The table below lists 10 films that contain gallium with their minimum direct gap and electron affinity, all calculated with r2SCAN+D3(BJ) in GPAW. The crystal structures were not relaxed with the same method. That step had already been done with PBEsol.

| crystal | crystal structure | film | minimum direct gap (eV) | electron affinity (eV) |
|---|---|---|---|---|
| AlGa2As3(010) | Imm2 | 18.1 Å | 1.663 | 4.2 |
| GaInAsN(11-20) | P3m1 | 5.4 Å | 0.893 | 4.6 |
| Al2GaAs2P(11-20) | P3m1 | 5.9 Å | 0.702 | 5.0 |
| Ga3InN4(010) | Cm | 8.2 Å | 1.550 | 4.3 |
| AlGa4As5(100) | Imm2 | 8.1 Å | 1.340 | 4.0 |
| GaInP2(100) | Pmn2_1 | 10.0 Å | 1.346 | 4.2 |
| GaP(10-10) | wurtzite | 13.3 Å | 1.800 | 3.8 |
| GaAgTe2(110) | I-42d | 11.1 Å | 1.632 | 3.9 |
| Ga3As2P(10-10) | P6_3mc | 6.8 Å | 1.412 | 3.8 |
| Al2GaAs3(100) | I-4m2 | 4.0 Å | 2.173 | 3.7 |

Al2GaAs2P(11-20) has the largest electron affinity of the table, 5.0 eV. At the other end is Al2GaAs3(100), with 3.7 eV. There is a general tendency for the minimum direct gap to be smaller in crystals whose electron affinity is larger. Not every pair follows this. Although AlGa2As3(010) has a larger electron affinity than Ga3As2P(10-10) (4.2 eV against 3.8 eV), its minimum direct gap is larger (1.663 eV against 1.412 eV).